The table lists the surface energy and mean nearest-neighbour distance of 8 films that contain boron, calculated with PBE in VASP 6.6.1.

| crystal | crystal structure | film | surface energy (J/m²) | mean nearest-neighbour distance (Å) |
|---|---|---|---|---|
| TiBeB(11-20) | P-6m2 | 8.2 Å | 3.31 | 2.01 |
| CaB6(110) | Pm-3m | 14.7 Å | 2.95 | 1.86 |
| FeNiB2(010) | Amm2 | 4.4 Å | 2.93 | 1.93 |
| MoB(110) | I4_1/amd | 5.5 Å | 2.78 | 2.05 |
| CoNi3B2(110) | Fmm2 | 5.4 Å | 2.40 | 2.03 |
| BSb(110) | zinc blende | 9.3 Å | 1.22 | 2.25 |
| Al3B2As3P2(11-20) | R3m | 7.5 Å | 0.66 | 2.16 |
| ScB2N3(100) | C2/m | 10.9 Å | 0.25 | 1.58 |

Of the crystals listed, TiBeB(11-20) has the highest surface energy (3.31 J/m²) and ScB2N3(100) the lowest (0.25 J/m²). No clear trend links the surface energy to the mean nearest-neighbour distance among these crystals.